## Density and mean nearest-neighbour distance across crystals that contain aluminium

This table holds calculated values of density and mean nearest-neighbour distance for 15 crystals that contain aluminium. The calculations used MACE-MPA-0+D3(BJ) and were run in MACE 0.3.16. The mean atomic mass column is computed from the chemical formula alone.

```json
[
  {"crystal": "AlCl3", "structure": "C2/m", "density (g/cm³)": 2.42, "mean atomic mass (u)": 33.3, "mean nearest-neighbour distance (Å)": 2.329},
  {"crystal": "AlB5P2N4", "structure": "Amm2", "density (g/cm³)": 2.42, "mean atomic mass (u)": 16.6, "mean nearest-neighbour distance (Å)": 1.542},
  {"crystal": "GaAlP2", "structure": "P3m1", "density (g/cm³)": 3.24, "mean atomic mass (u)": 39.7, "mean nearest-neighbour distance (Å)": 2.362},
  {"crystal": "GaAlP2", "structure": "R3m", "density (g/cm³)": 3.26, "mean atomic mass (u)": 39.7, "mean nearest-neighbour distance (Å)": 2.355},
  {"crystal": "Al2TeSe", "structure": "P-6m2", "density (g/cm³)": 3.97, "mean atomic mass (u)": 65.1, "mean nearest-neighbour distance (Å)": 2.532},
  {"crystal": "GaAl3N4", "structure": "Pm", "density (g/cm³)": 4.01, "mean atomic mass (u)": 25.8, "mean nearest-neighbour distance (Å)": 1.896},
  {"crystal": "LaAlO3", "structure": "Cmcm", "density (g/cm³)": 4.81, "mean atomic mass (u)": 42.8, "mean nearest-neighbour distance (Å)": 1.880},
  {"crystal": "YTiAl2O6", "structure": "Imm2", "density (g/cm³)": 4.91, "mean atomic mass (u)": 28.7, "mean nearest-neighbour distance (Å)": 1.927},
  {"crystal": "Al2TeO6", "structure": "P-42_1m", "density (g/cm³)": 5.06, "mean atomic mass (u)": 30.8, "mean nearest-neighbour distance (Å)": 1.868},
  {"crystal": "Al3InO6", "structure": "Pc", "density (g/cm³)": 5.24, "mean atomic mass (u)": 29.2, "mean nearest-neighbour distance (Å)": 1.903},
  {"crystal": "AlGaIn2Sb4", "structure": "Fmm2", "density (g/cm³)": 5.35, "mean atomic mass (u)": 101.7, "mean nearest-neighbour distance (Å)": 2.693},
  {"crystal": "LaLuAl2O6", "structure": "P4/mmm", "density (g/cm³)": 7.52, "mean atomic mass (u)": 46.4, "mean nearest-neighbour distance (Å)": 1.996},
  {"crystal": "AlBiO3", "structure": "R32", "density (g/cm³)": 7.71, "mean atomic mass (u)": 56.8, "mean nearest-neighbour distance (Å)": 2.022},
  {"crystal": "LuAl2BiO6", "structure": "P4/mmm", "density (g/cm³)": 8.68, "mean atomic mass (u)": 53.4, "mean nearest-neighbour distance (Å)": 2.005},
  {"crystal": "TaAlPb2O6", "structure": "P4/mmm", "density (g/cm³)": 9.56, "mean atomic mass (u)": 71.8, "mean nearest-neighbour distance (Å)": 2.102}
]
```

- The mean nearest-neighbour distance is largest for AlGaIn2Sb4 at 2.693 Å and smallest for AlB5P2N4 at 1.542 Å.
- The mean atomic mass and the mean nearest-neighbour distance tend to move together. Where the mean atomic mass is higher, the mean nearest-neighbour distance is mostly larger too.
- LaLuAl2O6 and AlCl3 go against this tendency. LaLuAl2O6 has the higher mean atomic mass (46.4 u against 33.3 u), yet its mean nearest-neighbour distance, 1.996 Å, is smaller than that of AlCl3, 2.329 Å.
- AlBiO3 and GaAlP2 (P3m1) do not follow the tendency either. AlBiO3 reaches the higher mean atomic mass of the two (56.8 u against 39.7 u), yet its mean nearest-neighbour distance (2.022 Å) is smaller than that of GaAlP2 (P3m1) (2.362 Å).

Calculations of this kind do not show whether all of these crystals can be made. Some exist only on paper.